Calculated density and formation energy of crystals that contain indium

The table lists the density and formation energy of 6 crystals that contain indium, calculated with PBE+D3(BJ)-ATM in the unnamed plane-wave code. The mean atomic mass needs no calculation beyond the formula.

| crystal | density (g/cm³) | mean atomic mass (u) | formation energy (eV/atom) |
|---|---|---|---|
| ScInN2 (P4/mmm) | 6.47 | 46.9 | -0.84 |
| AlGaIn2O6 (P-6m2) | 6.13 | 42.2 | -2.03 |
| AlGaIn2Se6 (P-6m2) | 5.41 | 80.0 | -0.46 |
| In2SeS (P-3m1) | 5.04 | 85.2 | -0.53 |
| GaInSeS (P3m1) | 4.84 | 73.9 | -0.56 |
| AlGaIn2S6 (P-6m2) | 4.13 | 51.9 | -0.73 |

- The formation energy ranges from -2.03 eV/atom for AlGaIn2O6 to -0.46 eV/atom for AlGaIn2Se6.
- In most cases, the crystals with the higher mean atomic mass also have the higher formation energy.
- Against this tendency, In2SeS has a higher mean atomic mass than AlGaIn2Se6 (85.2 u against 80.0 u) and yet a lower formation energy (-0.53 eV/atom against -0.46 eV/atom).